### Calculated density, volume per atom and formation energy for crystals that contain arsenic

For 16 crystals that contain arsenic we calculated the density, volume per atom and formation energy with PBE in VASP 6.6.1, and the table collects the results. The mean atomic mass is not a calculated result. It follows directly from the formula.

| crystal | density (g/cm³) | volume per atom (Å³) | mean atomic mass (u) | formation energy (eV/atom) |
|---|---|---|---|---|
| V2AsPO8 (Amm2) | 4.016 | 11.57 | 28 | −1.918 |
| NaAsF4 (R-3m) | 3.657 | 13.16 | 29 | −2.189 |
| B2SbAs (P-4m2) | 5.616 | 16.14 | 55 | 0.239 |
| NbPb2AsO6 (Amm2) | 6.921 | 16.27 | 68 | −1.689 |
| Ga5In3As4N4 (P3m1) | 5.684 | 19.15 | 66 | 0.069 |
| GaInAsN (Pmm2) | 5.843 | 19.43 | 68 | 0.029 |
| Al3Ga3AsP5 (P1) | 3.378 | 21.29 | 43 | −0.503 |
| Al2Ga2AsP3 (Fmm2) | 3.486 | 21.51 | 45 | −0.493 |
| Sr2ZrAs4C (C2/m) | 5.523 | 21.73 | 72 | −0.105 |
| Al4GaInAs4P2 (Pmm2) | 3.850 | 23.51 | 55 | −0.443 |
| AlGaIn2As4 (R3m) | 4.892 | 26.56 | 78 | −0.301 |
| AlGa5Sb3As3 (P3m1) | 4.978 | 26.84 | 80 | −0.225 |
| AlIn4As3P2 (R3m) | 4.744 | 27.06 | 77 | −0.266 |
| GaIn4As3P2 (R3m) | 4.988 | 27.16 | 82 | −0.248 |
| GaInSbAs (Cm) | 5.306 | 29.82 | 95 | −0.180 |
| GaIn5Sb2As3P (Cm) | 5.245 | 30.16 | 95 | −0.186 |

The formation energy is highest for B2SbAs (0.239 eV/atom) and lowest for NaAsF4 (−2.189 eV/atom). Roughly speaking, the crystals that have the higher density are also the ones with the higher formation energy, though there are exceptions. NbPb2AsO6 and AlGa5Sb3As3 go against the trend. NbPb2AsO6 has the higher density of the two (6.921 g/cm³ versus 4.978 g/cm³), but its formation energy of −1.689 eV/atom is lower than the −0.225 eV/atom we get for AlGa5Sb3As3. Averaged over the 10 crystals that contain gallium, the formation energy is −0.248 eV/atom. Over the remaining crystals it is −0.988 eV/atom.